## Computed values for films that contain hafnium: electron affinity and minimum direct gap

The electron affinity and minimum direct gap of 7 films that contain hafnium are shown below. They were computed with GPAW 26.7.0 at the WC level. All structures were first relaxed with PBEsol. The values were then calculated on these structures.

| crystal | crystal structure | film | electron affinity (eV) | minimum direct gap (eV) |
|---|---|---|---|---|
| Hf5S2O8(100) | – | 12 Å, S at the surface | 5.2 | 1.45 |
| Hf5Se2O8(100) | – | 12 Å, Se at the surface | 5.1 | 0.32 |
| HfTiSe4(010) | Pc | 6.5 Å | 5.0 | 1.02 |
| HfTiO4(100) | Pmma | 7.8 Å | 4.6 | 2.74 |
| HfGeO4(100) | I-4m2 | 7.7 Å | 3.9 | 3.05 |
| Zr3Hf2O10(110) | – | 7 Å, Hf at the surface | 2.8 | 3.32 |
| HfO2(101) | P4_2/nmc | 11.7 Å | 2.7 | 4.33 |

The minimum direct gap of HfO2(101) is 4.33 eV. This is the largest value in the table. The minimum direct gap of Hf5Se2O8(100) is the smallest, at 0.32 eV. The table shows a tendency. The larger the electron affinity, the smaller the minimum direct gap, in most cases. The tendency does not hold for Hf5S2O8(100) and Hf5Se2O8(100). The electron affinity of Hf5S2O8(100) is larger: 5.2 eV against 5.1 eV. But its minimum direct gap is larger: 1.45 eV against 0.32 eV.